The following table contains the calculated shear modulus and volume per atom for 11 crystals that contain tantalum. All values were obtained with MACE-MPA-0+D3(BJ) in MACE 0.3.16.

```json
[
  {"crystal": "YTaO4", "structure": "C2/m", "shear modulus (GPa)": 38, "volume per atom (Å³)": 15.5},
  {"crystal": "Ba2TaBiO6", "structure": "C2/m", "shear modulus (GPa)": 42, "volume per atom (Å³)": 16.0},
  {"crystal": "Sr2TaBiO6", "structure": "P2_1/c", "shear modulus (GPa)": 48, "volume per atom (Å³)": 14.8},
  {"crystal": "Sc2TaNbO8", "structure": "P2", "shear modulus (GPa)": 67, "volume per atom (Å³)": 11.8},
  {"crystal": "Ba2Ta2O7", "structure": "Fd-3m", "shear modulus (GPa)": 77, "volume per atom (Å³)": 15.2},
  {"crystal": "YTaO4", "structure": "P2_1", "shear modulus (GPa)": 80, "volume per atom (Å³)": 12.0},
  {"crystal": "LaTaSiGeO8", "structure": "I-4m2", "shear modulus (GPa)": 80, "volume per atom (Å³)": 12.3},
  {"crystal": "TaPO4", "structure": "Cmmm", "shear modulus (GPa)": 85, "volume per atom (Å³)": 10.0},
  {"crystal": "LuTaSi2O8", "structure": "I-4", "shear modulus (GPa)": 107, "volume per atom (Å³)": 9.8},
  {"crystal": "BaTaSbO6", "structure": "F-43m", "shear modulus (GPa)": 110, "volume per atom (Å³)": 14.2},
  {"crystal": "TaNb3N4", "structure": "Pmm2", "shear modulus (GPa)": 170, "volume per atom (Å³)": 10.8}
]
```

With 16.0 Å³, Ba2TaBiO6 showed the largest volume per atom of all entries. At the other end, the volume per atom of LuTaSi2O8 was 9.8 Å³. A tendency was seen for the shear modulus to be lower in crystals with a larger volume per atom. For BaTaSbO6 and Sc2TaNbO8, the relation was reversed: BaTaSbO6 had the larger volume per atom (14.2 Å³, compared with 11.8 Å³), yet its shear modulus (110 GPa) was higher than that of Sc2TaNbO8 (67 GPa). Grouping the crystals showed that the 3 that contain barium had an average volume per atom of 15.1 Å³, while the remaining ones had an average of 12.1 Å³.